## Volumes per atom for crystals of three elements

The table lists the volumes per atom of 11 crystals of three elements, calculated with PBE in CP2K 2026.2. The column for mean atomic mass is taken from the formula of each crystal rather than calculated.

\begin{tabular}{lrrr}
\hline
crystal & structure & volume per atom (Å³) & mean atomic mass (u) \\
\hline
Ba3SrPb4 & Cm & 41.903 & 166.05 \\
LaMgHg2 & Heusler & 26.115 & 141.10 \\
Ge4SnTe5 & Cm & 30.083 & 104.72 \\
CdPbS2 & R3m & 31.149 & 95.93 \\
InCu6Sn & P4/mmm & 14.703 & 76.85 \\
Ge3Se2S & P-3m1 & 21.792 & 67.98 \\
LiNbSe3 & C2/c & 22.691 & 67.35 \\
CdSeO3 & Pnma & 12.425 & 47.88 \\
Y6MoO12 & R-3 & 13.775 & 43.23 \\
GaAl3N4 & Cm & 10.920 & 25.84 \\
GaAl3N4 & R-3m & 8.761 & 25.84 \\
\hline
\end{tabular}

Across the table the volume per atom ranges from 8.761 Å³ for GaAl3N4 (R-3m) to 41.903 Å³ for Ba3SrPb4. The volume per atom mostly follows the mean atomic mass. A crystal whose mean atomic mass is higher usually also has a larger volume per atom. Compare LaMgHg2 and CdPbS2: the mean atomic mass of LaMgHg2 is higher (141.10 u against 95.93 u), while its volume per atom of 26.115 Å³ is smaller than the 31.149 Å³ of CdPbS2. With PBE, calculated volumes usually come out slightly large. The densities are correspondingly slightly low.